For 15 crystals of space group C2/m that contain carbon I computed the volume per atom and shear modulus with PBEsol. The calculations were carried out in VASP 6.6.1, and the table summarizes the results.

```
crystal    volume per atom (Å³)  shear modulus (GPa)
Ti5VC6                     9.68                  201
Mg2ZnC3N6                 10.71                   27
Sc2C3N6                   10.74                   57
W6C5                      10.81                  212
Mg2CdC3N6                 11.55                   28
Mg2HgC3N6                 11.79                   26
CaMg2C3N6                 11.87                   27
Zr4CN3                    12.05                  169
MgCd2C3N6                 12.31                   26
Y2C3N6                    12.47                   46
CaMgC2N4                  12.50                   22
CaCd2C3N6                 13.46                   22
Ca2CdC3N6                 13.86                   20
Sr2SiCN4                  17.68                   17
Rb4PdPtC4                 25.76                   16
```

Of the crystals in the table, W6C5 has the highest shear modulus, 212 GPa, and Rb4PdPtC4 has the lowest, 16 GPa. Crystals with a higher shear modulus tend to have a smaller volume per atom, although the trend is not strict. The trend breaks down for Zr4CN3 relative to Mg2ZnC3N6. Its shear modulus is higher, at 169 GPa against 27 GPa, but its volume per atom is larger, at 12.05 Å³ against 10.71 Å³. Along Mg2ZnC3N6 27 GPa, Mg2CdC3N6 28 GPa, Mg2HgC3N6 26 GPa, where one element descends its group, the shear modulus follows no single direction.